For 12 crystals of space group P2_1/m that contain selenium, the band gaps given here were calculated with HSE06@PBE, using GPAW. The structural parameters on which these values rest were obtained in an earlier relaxation with PBE+D3(BJ). The column giving the mean atomic mass follows from the formula and therefore carries no computational uncertainty. It should be kept in mind that calculations of this type say nothing about whether all of these crystals can be made. Some exist only on paper.

\begin{tabular}{lrr}
\hline
crystal & band gap (eV) & mean atomic mass (u) \\
\hline
Al2SeS & 2.2 & 41.2 \\
As2SeSCl2 & 2.0 & 55.3 \\
Mo2SeS3 & 1.2 & 61.2 \\
Ga2SeS & 1.6 & 62.6 \\
ZrSeS & 1.2 & 67.4 \\
As2SeSBr2 & 1.9 & 70.1 \\
Mo2Se3S & 1.1 & 76.8 \\
GaIn3Se4 & 1.0 & 91.3 \\
HfSeS & 1.3 & 96.5 \\
ZrHfSe4 & 0.9 & 97.6 \\
W2Se3S & 1.3 & 106.1 \\
BiSbTe2Se & 0.4 & 133.0 \\
\hline
\end{tabular}

Taken as a whole, the data suggest that a higher mean atomic mass is usually accompanied by a smaller band gap. One departure from this pattern concerns W2Se3S and Mo2Se3S. The mean atomic mass of W2Se3S is higher (106.1 u against 76.8 u), while its band gap is larger (1.3 eV against 1.1 eV). Another case of this kind concerns As2SeSBr2 and Mo2SeS3. The mean atomic mass of As2SeSBr2 is higher, at 70.1 u as opposed to 61.2 u, while its band gap is larger, with 1.9 eV for As2SeSBr2 and 1.2 eV for Mo2SeS3. For the subset of 9 crystals that contain sulfur, the average band gap amounts to 1.5 eV, whereas the other crystals give an average of 0.8 eV.